Here 10 sheets that contain tellurium are set side by side by their mean nearest-neighbour distance, work function and band gap. Every value was computed with r2SCAN using VASP.

```
crystal      mean nearest-neighbour distance (Å)  work function (eV)  band gap (eV)
ReTeSe                                      2.60                 4.2           0.00
ReWTe3S                                     2.54                 4.7           0.00
TaWTe4                                      2.75                 5.0           0.00
NbWTe4                                      2.78                 5.0           0.00
NbW3Te4Se4                                  2.61                 5.2           0.00
GeSn2Te6                                    2.88                 5.3           0.00
GeSnTe3Se                                   2.76                 5.3           0.00
GeSn2Te4Se2                                 2.77                 5.4           0.00
HfSn3Te8                                    2.92                 5.5           0.00
ZrSnTe4                                     2.92                 5.5           0.00
```

Broadly speaking, a larger work function goes hand in hand with a larger mean nearest-neighbour distance in this table. The trend does not always hold. GeSnTe3Se has a larger work function than NbWTe4 (5.3 eV against 5.0 eV), yet its mean nearest-neighbour distance is smaller: 2.76 Å compared with 2.78 Å.